I computed the maximum gap near the Fermi level and substitution energy of 12 point defects in crystals that contain oxygen at the PBEsol level with GPAW 26.7.0, and the table below summarizes the values.

\begin{tabular}{lrrrr}
\hline
crystal & crystal structure & defect & max. gap near the Fermi level (eV) & substitution energy (eV) \\
\hline
BaSnO3 & cubic perovskite & Ti-doped, cell of 40 atoms & 1.5 & -4.46 \\
Sr4SnO6 & R-3c & Ge-doped, cell of 44 atoms & 3.0 & -0.19 \\
KClO3 & R3m & Sr-doped, cell of 35 atoms & 4.5 & 0.45 \\
Ba2ZrTiO6 & P4mm & Ta-doped, cell of 40 atoms & 2.5 & 0.84 \\
Ba2ZrSnO6 & P4/mmm & Lu-doped, cell of 30 atoms & 1.9 & 1.38 \\
AlInO3 & R3c & Ge-doped, cell of 40 atoms & 2.1 & 1.53 \\
MgZnO2 & P2 & In-doped, cell of 32 atoms & 1.4 & 1.80 \\
ZnSnO3 & R32 & Bi-doped, cell of 40 atoms & 0.8 & 2.60 \\
Mg2Pt3O8 & R-3m & In-doped, cell of 26 atoms & 1.6 & 3.05 \\
AlInCdO4 & R3m & Hg-doped, +1.5\% biaxial strain in the (0001) plane, cell of 28 atoms & 0.6 & 4.36 \\
TiO2 & P4\_2/mnm & N-doped, −1.2\% biaxial strain in the (001) plane, cell of 24 atoms & 1.3 & 5.03 \\
WO3 & P4/ncc & Bi-doped, cell of 32 atoms & 0.6 & 7.98 \\
\hline
\end{tabular}

In this set, the substitution energy is highest for Bi-doped WO3 and lowest for Ti-doped BaSnO3. There is a general tendency for the maximum gap near the Fermi level to be smaller when the substitution energy is higher. The tendency does not hold for Ta-doped Ba2ZrTiO6 and Ti-doped BaSnO3. The substitution energy of Ta-doped Ba2ZrTiO6 is higher (0.84 eV, against −4.46 eV for Ti-doped BaSnO3). Its maximum gap near the Fermi level is larger (2.5 eV, against 1.5 eV). The 3 crystals that contain barium have a mean substitution energy of −0.75 eV, compared with 2.96 eV for the others. All defects considered here are neutral. I give their energies for atoms exchanged with the pure elements.